Table of density of states near the Fermi level, surface energy, work function and mean nearest-neighbour distance for films with (100) faces

Calculations with r2SCAN in the unnamed code gave the density of states near the Fermi level, surface energy, work function and mean nearest-neighbour distance of the 14 films with (100) faces listed here.

```
crystal        crystal structure    film  DOS within 0.2 eV of the Fermi level (states/eV per atom)  surface energy (J/m²)  work function (eV)  mean nearest-neighbour distance (Å)
TaWN2(100)                  Imm2   4.4 Å                                                       0.81                  2.853                4.22                                2.094
PaSb2(100)                P4/nmm  10.7 Å                                                       0.78                  1.071                4.23                                3.073
CaNiGe(100)               P4/nmm  10.3 Å                                                       0.77                  0.978                3.26                                2.518
Ti2N(100)                 rutile  14.9 Å                                                       0.71                  3.031                3.46                                2.053
TaNbN(100)                P4/nmm   6.3 Å                                                       0.68                  2.611                3.57                                2.110
CoCuGe2(100)              Pmn2_1   8.7 Å                                                       0.57                  1.460                4.65                                2.323
La2SbTe3(100)             P4/nmm   4.4 Å                                                       0.53                  0.504                5.32                                3.109
Cu5Ir(100)                  C2/m  12.5 Å                                                       0.53                  1.725                5.06                                2.528
La4InTe3(100)             I4/mmm  16.0 Å                                                       0.43                  0.524                3.06                                3.203
AlIn6(100)                  C2/m  17.5 Å                                                       0.38                  0.371                3.98                                3.097
NiSi(100)                   Pmmn  17.7 Å                                                       0.29                  1.601                4.87                                2.308
CoNiSi4(100)                C2/m  12.3 Å                                                       0.24                  1.508                5.01                                2.279
AlCu(100)                   C2/m  15.9 Å                                                       0.21                  1.710                4.01                                2.442
WMoSi4(100)                 C2/m  15.6 Å                                                       0.21                  2.571                4.59                                2.556
```

The surface energy ranged from 0.371 J/m² for AlIn6(100) to 3.031 J/m² for Ti2N(100). The crystals with the larger mean nearest-neighbour distance generally had the lower surface energy. The tendency did not hold for WMoSi4(100) and CoCuGe2(100). With a larger mean nearest-neighbour distance (2.556 Å against 2.323 Å), WMoSi4(100) nevertheless had the higher surface energy of the two (2.571 J/m² against 1.460 J/m²). For CaNiGe(100) the mean nearest-neighbour distance came to 2.518 Å and for WMoSi4(100) to 2.556 Å, almost the same, yet the surface energy was 0.978 J/m² for CaNiGe(100) and 2.571 J/m² for WMoSi4(100). Averaged over the 3 crystals that contain nitrogen, the surface energy was 2.832 J/m², and over the rest 1.275 J/m².